## Maximum instantaneous d-shell moment and maximum lasting d-shell moment of crystals that contain palladium: calculated values

Below are 13 crystals that contain palladium. Their maximum instantaneous d-shell moment and maximum lasting d-shell moment were computed at the PBEsol+DMFT level with w2dynamics 1.1.5 on the bands of Quantum ESPRESSO 7.5. All crystal structures had been optimized with r2SCAN before the calculations. The calculations assume a paramagnet at 600 K.

| crystal | max. instantaneous moment of a d shell (μB) | max. lasting moment of a d shell (μB) |
|---|---|---|
| NiCuPd2Sn4 (C2/m) | 1.0 | 0.07 |
| InPd5 (R32) | 0.7 | 0.04 |
| MnPd2Sn (Heusler) | 4.0 | 3.95 |
| ZnPdO2 (R-3m) | 0.9 | 0.08 |
| MnCo5Pd2 (I4/mmm) | 3.8 | 3.68 |
| CoNiPd2Si4 (Pm) | 1.3 | 0.08 |
| Ta2PdO6 (P-42_1m) | 1.8 | 1.65 |
| Sr2PdO3 (Immm) | 0.8 | 0.02 |
| HfPdSn (half-Heusler) | 0.8 | 0.00 |
| K2PdCl4 (P4/mmm) | 0.8 | 0.01 |
| Ni3Pd (Cu3Au type) | 1.0 | 0.45 |
| CaPd4O8 (R-3m) | 1.7 | 1.59 |
| LiZrAlPd (F-43m) | 0.8 | 0.01 |

Compare any two crystals in the table. In most cases, the one with the larger maximum instantaneous d-shell moment also has the larger maximum lasting d-shell moment. HfPdSn and InPd5 run against this tendency. Although HfPdSn has the larger maximum instantaneous d-shell moment (0.8 μB, compared with 0.7 μB for InPd5), its maximum lasting d-shell moment of 0.00 μB is smaller than the 0.04 μB of InPd5. The maximum lasting d-shell moment ranges from 0.00 μB for HfPdSn to 3.95 μB for MnPd2Sn. So MnPd2Sn has the largest value, and HfPdSn has the smallest.